## Calculated density, formation energy and mean nearest-neighbour distance for crystals of space group C2

r2SCAN calculations in VASP 6.6.1 gave the density, formation energy and mean nearest-neighbour distance listed here for 8 crystals of space group C2. The mean atomic mass column is derived from the formula, not computed.

```
crystal	density (g/cm³)	mean atomic mass (u)	formation energy (eV/atom)	mean nearest-neighbour distance (Å)
Ta3NbP4	10.0	95	-1.035	2.5288
Mg10InTl	3.5	47	-0.038	3.1318
AlGa3Ag4S8	4.5	58	-0.709	2.3439
Sn2TeS3	4.0	77	-0.344	2.4731
GaIn3Hg2Se8	6.0	103	-0.589	2.5522
Ga2In3Sb5	5.6	109	-0.233	2.7139
Na2TaNbO6	5.1	42	-2.800	2.0374
ZrHfSe2S2	4.2	82	-1.353	2.4308
```

- Mg10InTl has the highest formation energy in the table, -0.038 eV/atom, and Na2TaNbO6 the lowest formation energy, -2.800 eV/atom.
- Where the mean nearest-neighbour distance is larger, the formation energy is usually higher too.
- Compare Ta3NbP4 and AlGa3Ag4S8: the mean nearest-neighbour distance of Ta3NbP4 is larger (2.5288 Å against 2.3439 Å), but its formation energy is lower (-1.035 eV/atom against -0.709 eV/atom).
- The formation energy averages -0.287 eV/atom among the 3 crystals that contain indium and -1.248 eV/atom among the rest.